Minimum optical phonon frequency, density of states near the Fermi level, maximum zone-centre phonon frequency without LO shift and mean nearest-neighbour distance of crystals of two elements

The table below lists 9 crystals of two elements. For each crystal it gives the minimum optical phonon frequency, density of states near the Fermi level, maximum zone-centre phonon frequency without LO shift and mean nearest-neighbour distance. All values were calculated with PBE in the unnamed code.

```
crystal,min. optical phonon at Γ (cm⁻¹),DOS within 0.2 eV of the Fermi level (states/eV per atom),"max. phonon at Γ, no LO shift (cm⁻¹)",mean nearest-neighbour distance (Å)
Au7Pt (Fm-3m),53,0.29,148,2.9204
MnPt3 (Cu3Au type),116,0.82,198,2.7774
AlCo (R-3m),202,0.89,362,2.4947
HfGa (WC type),88,1.08,213,2.9395
ZrAg2 (I4/mmm),131,0.56,180,2.9182
Ge3C (P-6m2),51,0.26,769,2.1323
Ge2Sn (P-3m1),42,0.10,240,2.5791
Al2Pt (I4/mmm),146,0.24,424,2.6011
V2Mo (cubic Laves),179,0.63,435,2.6205
```

Let us start with the mean nearest-neighbour distance. HfGa has the largest mean nearest-neighbour distance in the table, at 2.9395 Å. Ge3C has the smallest, at 2.1323 Å. There is a tendency in the table. Crystals with a higher maximum zone-centre phonon frequency without LO shift generally show a smaller mean nearest-neighbour distance. It holds for most crystals, but not necessarily for all. Be careful with this trend. For HfGa, the maximum zone-centre phonon frequency without LO shift is 213 cm⁻¹ and the mean nearest-neighbour distance is 2.9395 Å. For ZrAg2, the maximum zone-centre phonon frequency without LO shift is 180 cm⁻¹ and the mean nearest-neighbour distance is 2.9182 Å. Here the higher maximum zone-centre phonon frequency without LO shift comes with a mean nearest-neighbour distance that is larger.